Table of lattice parameter c, mean nearest-neighbour distance and density of states near the Fermi level for crystals of space group R3

The table lists the lattice parameter c, mean nearest-neighbour distance and density of states near the Fermi level of 6 crystals of space group R3, calculated with PBE+D3(BJ) in VASP. The mean atomic mass follows directly from each formula.

| crystal | c (Å) | mean nearest-neighbour distance (Å) | mean atomic mass (u) | DOS within 0.2 eV of the Fermi level (states/eV per atom) |
|---|---|---|---|---|
| Ni3P3TeCl3 | 20.0868 | 2.26 | 50.30 | 0.647 |
| SnBi2S6 | 19.0282 | 2.62 | 81.00 | 0.472 |
| VRhGe2Te6 | 18.9618 | 2.60 | 106.47 | 0.398 |
| ZrHfTiTe6 | 19.4658 | 2.81 | 120.35 | 0.396 |
| TaNbH2Se6 | 17.5809 | 2.08 | 74.97 | 0.302 |
| TaNbH2S6 | 16.7065 | 1.96 | 46.82 | 0.239 |

At 0.647 states/eV per atom, the density of states near the Fermi level of Ni3P3TeCl3 is the highest in the table. At 0.239 states/eV per atom, that of TaNbH2S6 is the lowest. The density of states near the Fermi level mostly rises with the lattice parameter c: a larger lattice parameter c tends to mean a higher density of states near the Fermi level. One exception is ZrHfTiTe6. Its lattice parameter c is larger than that of SnBi2S6, 19.4658 Å against 19.0282 Å, but its density of states near the Fermi level is lower, 0.396 states/eV per atom against 0.472 states/eV per atom. The mean density of states near the Fermi level is 0.480 states/eV per atom among the 3 crystals that contain tellurium and 0.338 states/eV per atom among the rest.